We calculated the volume per atom, density and formation energy of 7 crystals of space group I4/mmm that contain nitrogen with MACE-MPA-0, using MACE 0.3.16. The results are shown in the table below. We should keep in mind that the mean atomic mass is not a calculated result. It is simply read off from the formula.

```
crystal,volume per atom (Å³),density (g/cm³),mean atomic mass (u),formation energy (eV/atom)
Sc3Ga2N5,10.924,5.234,34.4,-1.16
Li2CN2,11.625,1.540,10.8,-0.76
Hf5C2N3,11.989,13.275,95.8,-1.53
Sc3In2N5,12.127,5.950,43.5,-1.03
Sc2Al2As3N,18.027,4.406,47.8,-0.79
Sc2Ga2As3N,18.121,5.362,58.5,-0.62
Sc2In2As3N,19.979,5.800,69.8,-0.51
```

The density spans a range from 1.540 g/cm³ for Li2CN2 up to 13.275 g/cm³ for Hf5C2N3. These are the lowest and highest values in the table. In this table, a higher density mostly comes with a higher mean atomic mass. We should read this as a tendency, since not every pair of crystals follows it. Sc3In2N5 does not follow this pattern. Its density of 5.950 g/cm³ is higher than the 5.362 g/cm³ of Sc2Ga2As3N, yet its mean atomic mass, 43.5 u, is lower than that of Sc2Ga2As3N (58.5 u). Why is Sc2Ga2As3N the less dense of the two, even though its atoms are heavier? The answer is the room they take up. The volume per atom is 18.121 Å³ for Sc2Ga2As3N, against 12.127 Å³ for Sc3In2N5. Density is the mean atomic mass divided by the volume per atom, so the extra room more than makes up for the heavier atoms. Consider the series Sc2Al2As3N 4.406 g/cm³, Sc2Ga2As3N 5.362 g/cm³, Sc2In2As3N 5.800 g/cm³. Only one element changes here, each time to the next one down the same group, and the density goes up at each step.

One point to remember is that some of these crystals exist only on paper. Calculations of this kind do not show whether they can all be made.